The table below gives the mean nearest-neighbour distance and maximum zone-centre phonon frequency without LO shift of 11 crystals of space group P-4m2, as calculated with PBEsol in VASP. Unlike the other columns, the mean atomic mass requires no calculation, being fixed by the formula.

\begin{tabular}{lrrr}
\hline
crystal & mean atomic mass (u) & mean nearest-neighbour distance (Å) & max. phonon at Γ, no LO shift (cm⁻¹) \\
\hline
GaInAsP & 72.61 & 2.4676 & 339.0 \\
FeCoN2 & 35.70 & 1.8073 & 683.3 \\
LaTaO4 & 63.98 & 2.1585 & 648.7 \\
ZnPbTe2 & 131.94 & 2.7711 & 158.2 \\
Al5GaP6 & 32.54 & 2.3663 & 478.4 \\
AlSb3P4 & 64.52 & 2.5380 & 418.8 \\
Ga2BiAs & 105.84 & 2.5562 & 222.9 \\
ZrPCl & 52.55 & 2.6098 & 324.3 \\
AlB2N3 & 15.10 & 1.6608 & 1151.2 \\
LiCuPbN2 & 61.14 & 2.1818 & 476.2 \\
CdPbS2 & 95.93 & 2.6158 & 259.3 \\
\hline
\end{tabular}

Of the crystals in the table, AlB2N3 has the highest maximum zone-centre phonon frequency without LO shift, at 1151.2 cm⁻¹, and ZnPbTe2 the lowest, at 158.2 cm⁻¹. In general, a larger mean nearest-neighbour distance is accompanied by a lower maximum zone-centre phonon frequency without LO shift, though the relation is not strict. Compare Al5GaP6 and LiCuPbN2: the mean nearest-neighbour distance is larger for Al5GaP6 (2.3663 Å against 2.1818 Å), whereas the maximum zone-centre phonon frequency without LO shift of Al5GaP6 is higher (478.4 cm⁻¹ against 476.2 cm⁻¹). This does not follow the tendency. Averaged over the 3 crystals that contain nitrogen, the maximum zone-centre phonon frequency without LO shift amounts to 770.2 cm⁻¹. For the others, the average is 356.2 cm⁻¹.